Worked example: formation energy and band gap of crystals of space group P3m1 that contain oxygen

The table holds calculated formation energy and band gap for 16 crystals of space group P3m1 that contain oxygen. The method was r2SCAN+rVV10, and the program was the unnamed code. The mean atomic mass was worked out from the formula. It is not a result of the calculations.

```
crystal,formation energy (eV/atom),mean atomic mass (u),band gap (eV)
Si3GeO8,-2.6511,24,5.42
ZrSi3O8,-3.0340,25,4.86
TiSi3O8,-3.0233,22,4.76
LaY3O6,-3.8300,50,4.47
Si3SnO8,-2.5248,28,3.85
K3NaTeSeO8,-1.5614,34,3.61
Pt4SeS3O4,-0.4682,85,0.73
MgZn2Ge3O6,-1.3458,39,0.68
MgTiGe2O5,-1.9531,33,0.47
W2MoO6,-2.0869,62,0.41
MgSiGe2O5,-1.6411,31,0.21
GeSnCO,0.1159,55,0.00
LiNiSO,-1.0342,28,0.00
CdGeCO,0.4146,53,0.00
SrGeCO,0.1190,47,0.00
GePbCO,0.3909,77,0.00
```

Split the table in two. The 5 crystals that contain silicon have a mean band gap of 3.82 eV. The rest have 0.94 eV. The band gap and the formation energy mostly move in opposite ways. A crystal with a larger band gap usually has a lower formation energy. The trend fails for Pt4SeS3O4 and MgSiGe2O5. Their band gap values are 0.73 eV and 0.21 eV. Their formation energy values are -0.4682 eV/atom and -1.6411 eV/atom. The formation energy of Pt4SeS3O4 is higher, although its band gap is larger.